## Density of states near the Fermi level and mean nearest-neighbour distance of films that contain nitrogen, calculated values

This entry collects the density of states near the Fermi level and mean nearest-neighbour distance of 16 films that contain nitrogen. The values are results of PBE calculations performed with Quantum ESPRESSO 7.5.

```
crystal,crystal structure,film,DOS within 0.2 eV of the Fermi level (states/eV per atom),mean nearest-neighbour distance (Å)
B3AsN2(100),C2/m,5.4 Å,0.081,1.598
TaWN2(11-20),P3m1,6.1 Å,0.379,1.978
Ta2NbCN2(010),Amm2,4.6 Å,1.021,2.007
Ti3MoN2(010),Imm2,6.3 Å,1.033,2.015
NbVCN(11-20),P3m1,8.7 Å,0.704,2.034
TiWN(11-20),P3m1,7.5 Å,0.682,2.037
VWN2(11-20),P-6m2,8.5 Å,0.431,2.051
HfMoN2(11-20),P-6m2,7.3 Å,0.435,2.053
Ti2NbN3(100),C2/m,12.9 Å,0.455,2.072
Nb3VN4(11-20),P-6m2,7.3 Å,0.621,2.084
TiN(001),rock salt,14.9 Å,0.472,2.085
WMo3N2(010),Imm2,4.2 Å,0.845,2.102
Nb3CN2(11-20),P-6m2,4.5 Å,0.853,2.105
ZrTiN2(010),Pmmn,4.5 Å,0.508,2.130
Zr2HfN3(001),I4/mmm,6.9 Å,0.352,2.226
Hf4CN(010),Cmmm,15.2 Å,0.629,2.241
```

At the upper end of the range in mean nearest-neighbour distance stands Hf4CN(010), with 2.241 Å. At the lower end stands B3AsN2(100), with 1.598 Å. No clear relation between the density of states near the Fermi level and the mean nearest-neighbour distance can be discerned in this table.